Crystals with the Heusler structure: densities of states near the Fermi level

The table lists densities of states near the Fermi level for 12 crystals with the Heusler structure, calculated with LDA (VWN) in FLEUR MaX-R8.1. The calculations start from structures that had previously been relaxed with PBE. The mean atomic mass is not a result of the calculations, but follows directly from the chemical formula.

```
crystal  mean atomic mass (u)  DOS within 0.2 eV of the Fermi level (states/eV per atom)
Cu2AgSn                  88.4                                                      0.227
MgFeCo2                  49.5                                                      0.756
Al2CuAg                  56.3                                                      0.412
CdFeCo2                  71.5                                                      0.959
NbAlRu2                  80.5                                                      0.080
NbMn2Al                  57.4                                                      0.821
YInAu2                  149.4                                                      0.428
SmLuIn2                 138.7                                                      2.945
MnCo2Ge                  61.4                                                      0.344
Al2CoCu                  44.1                                                      0.526
TiGa2Ag                  73.8                                                      0.961
LuMgZn2                  82.5                                                      0.353
```

Of all the entries, SmLuIn2 reaches the highest density of states near the Fermi level and NbAlRu2 the lowest, with 2.945 states/eV per atom and 0.080 states/eV per atom respectively. Knowing the density of states near the Fermi level of a crystal in this set says little about its mean atomic mass.